Below, 7 point defects in crystals that contain titanium are compared by their distance to the site's neighbours and maximum gap near the Fermi level, each calculated with r2SCAN as implemented in VASP.

| crystal | crystal structure | defect | mean distance to neighbours (Å) | max. gap near the Fermi level (eV) |
|---|---|---|---|---|
| BaSr2Ti3O9 | P-3m1 | Hf-doped, cell of 30 atoms | 2.0498 | 2.36 |
| SrTiO3 | cubic perovskite | Mn-doped, cell of 40 atoms | 1.9149 | 1.79 |
| KLaTi2O6 | P4/mmm | 16.7% N | 2.0366 | 0.92 |
| TiSn3Se4S4 | Cm | Br-doped, cell of 24 atoms | 2.8757 | 0.46 |
| TiSn4S10 | – | 10% Cl, sheet | 2.6646 | 1.06 |
| TiZnO3 | R-3 | Bi-doped, cell of 40 atoms | 2.2246 | 1.55 |
| BaTiSe3 | P3m1 | 5.56% As | 3.0582 | 0.55 |

In this set the distance to the site's neighbours and the maximum gap near the Fermi level pull in opposite directions: where the distance to the site's neighbours is larger, the maximum gap near the Fermi level is mostly smaller. Not every crystal follows this pattern. Compare Bi-doped TiZnO3 and KLaTi2O6 with 16.7% N, whose distance to the site's neighbours values are 2.2246 Å and 2.0366 Å, respectively. Although the distance to the site's neighbours of Bi-doped TiZnO3 is larger, its maximum gap near the Fermi level (1.55 eV) is larger than that of KLaTi2O6 with 16.7% N (0.92 eV). Taken as a group, the 4 crystals that contain oxygen show a mean maximum gap near the Fermi level of 1.66 eV. For the remaining crystals the mean is 0.69 eV. The maximum gap near the Fermi level spans from 0.46 eV for Br-doped TiSn3Se4S4 up to 2.36 eV for Hf-doped BaSr2Ti3O9. Although Hf-doped BaSr2Ti3O9 and KLaTi2O6 with 16.7% N are almost identical in distance to the site's neighbours (2.0498 Å versus 2.0366 Å), they differ noticeably in maximum gap near the Fermi level (2.36 eV versus 0.92 eV).